**Results for crystals that contain germanium: effective hole mass and density**

Below are effective hole mass and density for 16 crystals that contain germanium, as obtained from calculations with PBEsol in the unnamed plane-wave code.

| crystal | structure | hole mass (mₑ) | density (g/cm³) |
|---|---|---|---|
| Ti2SiGeO8 | Immm | 1.70 | 4.727 |
| Si3Ge3N8 | Cc | 1.48 | 4.299 |
| SiGeSn2O8 | P2/m | 1.37 | 6.231 |
| SiGeSn2O8 | Immm | 1.35 | 6.235 |
| SiGe2SnO8 | P-1 | 1.33 | 6.022 |
| ZrSi4GeN8 | Pm | 1.28 | 3.909 |
| Cs4GeSnICl11 | Cm | 1.26 | 3.618 |
| In2Ge2O7 | C2/m | 1.23 | 5.649 |
| LaTaSiGeO8 | I-4m2 | 1.20 | 6.255 |
| HfGeN2 | R3m | 0.58 | 8.889 |
| Mg3Si2GeP3N3 | P31m | 0.39 | 2.904 |
| Si6GeSn3C2 | P3 | 0.34 | 4.493 |
| Zn3Si2GeP6 | C2 | 0.24 | 3.721 |
| Cd2SiGeAsP3 | P1 | 0.19 | 4.621 |
| Zn2Ge2SbP3 | C2 | 0.15 | 4.729 |
| Si3Ge5Sn2 | C2 | 0.08 | 4.775 |

In this table, density and effective hole mass appear unrelated. The largest effective hole mass in the table belongs to Ti2SiGeO8 (1.70 mₑ), the smallest to Si3Ge5Sn2 (0.08 mₑ).